**Log entry: defect formation energy and maximum gap near the Fermi level of point defects in crystals that contain cadmium**

The table holds 14 point defects in crystals that contain cadmium with their defect formation energy and maximum gap near the Fermi level, all calculated with PBEsol using GPAW.

```
crystal     crystal structure                                                                  defect  defect formation energy (eV)  max. gap near the Fermi level (eV)
Cd6Se5S                  P3m1                              Cd vacancy (site 6 of 6), cell of 35 atoms                         3.417                               0.484
Cd2SeS                   P3m1                                      S-on-Se antisite, cell of 36 atoms                        −0.158                               0.680
CdS               zinc blende                                        S interstitial, cell of 33 atoms                         1.534                               0.711
MgZnCd2O4                  Pm                              Cd vacancy (site 2 of 2), cell of 31 atoms                         4.582                               0.752
MgZnCdO3               Cmc2_1                                     Zn-on-Cd antisite, cell of 24 atoms                        −0.748                               0.974
CdO                      Imm2      O vacancy, −1% biaxial strain in the (110) plane, cell of 31 atoms                         2.375                               1.086
CdTe                    I-4m2  Te vacancy, +0.75% biaxial strain in the (001) plane, cell of 31 atoms                         2.633                               1.089
Cd4SeS3                  P3m1                               S vacancy (site 3 of 3), cell of 31 atoms                         2.802                               1.104
Mg2Zn2CdO5                 Cm                              Mg vacancy (site 2 of 2), cell of 29 atoms                         8.293                               1.200
CdAs2O6                 P-31m                                             O vacancy, cell of 26 atoms                         3.590                               1.322
ZrCdN2                   R-3m                                     Cd-on-Zr antisite, cell of 28 atoms                         7.341                               1.834
Mg6ZnCdO8              P4/mmm                              Mg vacancy (site 1 of 3), cell of 31 atoms                         6.662                               1.856
ZnCdSiO4           I2_12_12_1                                            Cd vacancy, cell of 27 atoms                         5.495                               2.234
MgCdF4                 P4/mmm                                            Mg vacancy, cell of 23 atoms                        11.212                               4.177
```

Where the maximum gap near the Fermi level is larger, the defect formation energy is usually higher too. The rule is not strict. One exception is the Zn-on-Cd antisite in MgZnCdO3: its maximum gap near the Fermi level is larger than that of the Cd vacancy in Cd6Se5S (0.974 eV against 0.484 eV), yet its defect formation energy is lower (−0.748 eV against 3.417 eV). I get the smallest maximum gap near the Fermi level for the Cd vacancy in Cd6Se5S (0.484 eV) and the largest maximum gap near the Fermi level for the Mg vacancy in MgCdF4 (4.177 eV). Averaged over the 4 crystals that contain sulfur, the maximum gap near the Fermi level is 0.745 eV. For the rest it is 1.652 eV.